**Calculated formation energy and lattice parameter a of crystals of space group P4/mmm that contain bismuth**

The table below lists the formation energy and lattice parameter a of 6 crystals of space group P4/mmm that contain bismuth, all calculated with vdW-DF-cx in SIESTA 5.4.2.

| crystal | formation energy (eV/atom) | a (Å) |
|---|---|---|
| AlRuBi2O6 | −1.6619 | 5.515 |
| ScAlBi2O6 | −2.3852 | 5.492 |
| AlIrBi2O6 | −1.5367 | 5.490 |
| TiAlBi2O6 | −2.3346 | 5.451 |
| GaAuBi2 | 0.1079 | 5.025 |
| AgBiTe2 | 0.0274 | 4.353 |

The lattice parameter a ranges from 4.353 Å for AgBiTe2 up to 5.515 Å for AlRuBi2O6. Here the formation energy and the lattice parameter a tend to move in opposite directions. A case that runs against it is AlRuBi2O6, whose formation energy of −1.6619 eV/atom exceeds the −2.3852 eV/atom of ScAlBi2O6, while its lattice parameter a of 5.515 Å is larger than the value for ScAlBi2O6, 5.492 Å.